The effective hole mass, formation energy, effective electron mass and minimum direct gap of crystals of space group P3m1

The table below lists the effective hole mass, formation energy, effective electron mass and minimum direct gap of 13 crystals of space group P3m1, all calculated with LDA in SIESTA 5.4.2.

```
crystal      hole mass (mₑ)  formation energy (eV/atom)  electron mass (mₑ)  minimum direct gap (eV)
ScAl5N6               1.360                      −1.919               0.928                    2.975
Y2AlInN4              1.808                      −1.433               0.181                    1.331
Mg4Te2SeS             0.499                      −1.083               0.198                    1.678
MgZn2CdS4             0.605                      −0.976               0.176                    1.795
Al2Ga5InS8            0.459                      −0.868               0.590                    1.524
BaGeCO                1.902                      −0.709               0.159                    1.148
MgCdHgSe3             0.102                      −0.666               0.038                    0.312
AlBPN                 0.404                      −0.610               0.421                    1.456
ScInBN3               0.637                      −0.541               0.375                    1.480
AlGaInAs3             0.079                      −0.329               0.034                    0.308
Cu5AuBr6              0.547                      −0.326               0.141                    0.416
Zn3Cd3Te5Se           0.167                      −0.271               0.067                    0.311
Zn5HgTe6              0.217                      −0.222               0.066                    0.669
```

On the whole, crystals with a larger effective electron mass also have a larger minimum direct gap, though the rule is not strict. The trend is not without exceptions. The effective electron mass of AlBPN is larger than that of MgZn2CdS4, 0.421 mₑ compared with 0.176 mₑ, but the minimum direct gap of AlBPN is smaller: 1.456 eV against 1.795 eV. Among the 4 crystals that contain nitrogen, the mean minimum direct gap comes to 1.810 eV, whereas the other crystals average 0.907 eV.